# Density of states near the Fermi level and Fermi velocity across crystals that contain vanadium

Take 9 crystals that contain vanadium. Their density of states near the Fermi level and Fermi velocity were worked out with LDA in GPAW 26.7.0, and that is what the table shows. The crystal structures were relaxed beforehand with PBEsol, and these calculations start from those structures. The mean atomic mass column is different from the others, since it comes straight from the formula rather than from any calculation.

| crystal | DOS within 0.2 eV of the Fermi level (states/eV per atom) | mean atomic mass (u) | mean Fermi velocity (×10⁵ m/s) |
|---|---|---|---|
| TiVCN (R3m) | 0.414 | 31.2 | 4.3 |
| VAgS2 (R3m) | 0.490 | 55.7 | 3.5 |
| VNi3 (I4/mmm) | 0.656 | 56.8 | 2.8 |
| V2MnRu (P4/mmm) | 0.815 | 64.5 | 3.0 |
| KVSe2 (R3m) | 1.071 | 62.0 | 0.9 |
| V3N (P-6m2) | 1.076 | 41.7 | 2.3 |
| VNi2Sn (Heusler) | 1.117 | 71.8 | 2.1 |
| HfV (WC type) | 1.570 | 114.7 | 2.2 |
| V2Ni (antifluorite) | 1.799 | 53.5 | 2.4 |

If you sort by density of states near the Fermi level, the Fermi velocities tend to drop as you go, so a higher density of states near the Fermi level mostly goes with a lower Fermi velocity. Compare V2Ni with KVSe2. The density of states near the Fermi level is higher for V2Ni (1.799 states/eV per atom against 1.071 states/eV per atom), but the Fermi velocity of V2Ni is higher (2.4 ×10⁵ m/s against 0.9 ×10⁵ m/s).

The density of states near the Fermi level of KVSe2 is 1.071 states/eV per atom and that of V3N is 1.076 states/eV per atom, about the same. Their Fermi velocities, though, come out quite different: 0.9 ×10⁵ m/s and 2.3 ×10⁵ m/s. TiVCN comes out with the highest Fermi velocity in the table, 4.3 ×10⁵ m/s, while KVSe2 has the lowest, 0.9 ×10⁵ m/s.